# Calculated net spin moments per atom of crystals of three elements

For 9 crystals of three elements, the net spin moments per atom were calculated with r2SCAN, using VASP, and the results are collected in the table. All calculations start from structures that were relaxed earlier with PBEsol. The mean atomic mass in the table is not a calculated result but follows directly from the formula.

| crystal | mean atomic mass (u) | net moment per atom (μB) |
|---|---|---|
| CoNi2Pt2 (R3m) | 113 | 0.811 |
| Fe2Ni5Pd (Pmmm) | 64 | 1.268 |
| CoNiCu (I4mm) | 60 | 0.802 |
| TaCrO4 (I4_1md) | 49 | 0.500 |
| HfVO4 (I-4m2) | 49 | 0.167 |
| FeCoB2 (P2_1/m) | 34 | 0.297 |
| MgCo4O8 (R3m) | 30 | 0.462 |
| CaMnO3 (R-3) | 29 | 0.000 |
| Na2CuO2 (P-3m1) | 28 | 0.200 |

The net spin moment per atom spans from 0.000 μB for CaMnO3 to 1.268 μB for Fe2Ni5Pd. Crystals with a higher mean atomic mass tend to have a larger net spin moment per atom as well. HfVO4 and MgCo4O8 go against this tendency: HfVO4 has the higher mean atomic mass (49 u against 30 u), yet its net spin moment per atom is smaller, 0.167 μB against 0.462 μB. For the 3 crystals that contain nickel, the net spin moment per atom averages 0.960 μB. The others average 0.271 μB.